I ran PBEsol calculations in the unnamed code for 6 point defects in crystals that contain platinum, and the table collects the resulting density of states near the Fermi level and distance to the site's neighbours.

| crystal | crystal structure | defect | DOS within 0.4 eV of the Fermi level (states/eV per atom) | mean distance to neighbours (Å) |
|---|---|---|---|---|
| CoPtSiGe | Pmc2_1 | Fe-doped, cell of 32 atoms | 0.333 | 2.54 |
| CoPtO2 | R-3m | Cl-doped, cell of 28 atoms | 0.404 | 2.08 |
| Pt3Rh | Cu3Au type | 8.33% Pd | 1.602 | 2.75 |
| Pt | fcc | Sb-doped, cell of 27 atoms | 1.339 | 2.78 |
| BaPtSi3 | I4mm | Ag-doped, cell of 25 atoms | 0.318 | 2.59 |
| Pt5Rh3 | I4/mmm | 20% Zn | 1.060 | 2.72 |

In most cases, a crystal whose distance to the site's neighbours is larger also has a density of states near the Fermi level that is higher. An example that does not fit is Ag-doped BaPtSi3 against Cl-doped CoPtO2: 2.59 Å against 2.08 Å in distance to the site's neighbours, but 0.318 states/eV per atom against 0.404 states/eV per atom in density of states near the Fermi level, so the density of states near the Fermi level of Ag-doped BaPtSi3 is lower. The density of states near the Fermi level is highest for Pt3Rh with 8.33% Pd, with 1.602 states/eV per atom, and lowest for Ag-doped BaPtSi3, with 0.318 states/eV per atom.